**Electron affinity, ionisation energy and band gap for a set of films with (0001) faces that contain oxygen**

For 10 films with (0001) faces that contain oxygen we calculated the electron affinity, ionisation energy and band gap with PBEsol, running ABINIT, and the results are summarised below.

| crystal | crystal structure | film | electron affinity (eV) | ionisation energy (eV) | band gap (eV) |
|---|---|---|---|---|---|
| ScAl3O6(0001) | – | 9 Å, Sc at the surface | 1.0 | 3.0 | 2.0 |
| Al3InO6(0001) | – | 9 Å, In at the surface | 2.5 | 4.6 | 2.1 |
| Si2SeO3(0001) | – | 7 Å, Se at the surface | 4.1 | 6.5 | 2.3 |
| Si2SO3(0001) | – | 7 Å, S at the surface | 4.3 | 7.1 | 2.8 |
| Ga2O3(0001) | R-3c | 6.7 Å | 4.1 | 7.2 | 3.1 |
| SiO2(0001) | P3_221 | 5.4 Å | 4.8 | 8.3 | 3.5 |
| Lu2O3(0001) | P-3m1 | 16.9 Å | 2.6 | 6.4 | 3.8 |
| Al3GaO6(0001) | – | 9 Å, Ga at the surface | 2.5 | 6.4 | 3.9 |
| Y2O3(0001) | P-3m1 | 11.6 Å | 2.2 | 6.4 | 4.2 |
| Al2O3(0001) | R-3c | 6.5 Å | 2.0 | 7.1 | 5.1 |

In most cases a crystal with a higher ionisation energy also has a larger electron affinity. The tendency does not hold for Al2O3(0001) against Lu2O3(0001): the ionisation energy is higher for Al2O3(0001) (7.1 eV against 6.4 eV), whereas its electron affinity is smaller (2.0 eV against 2.6 eV). Si2SeO3(0001) and Al3GaO6(0001) are close in ionisation energy, 6.5 eV against 6.4 eV, but not in electron affinity, 4.1 eV against 2.5 eV. Of the crystals listed, 3 contain silicon. Their mean electron affinity is 4.4 eV, compared with 2.4 eV for the rest. SiO2(0001) has the largest electron affinity in the table (4.8 eV), and ScAl3O6(0001) the smallest electron affinity (1.0 eV).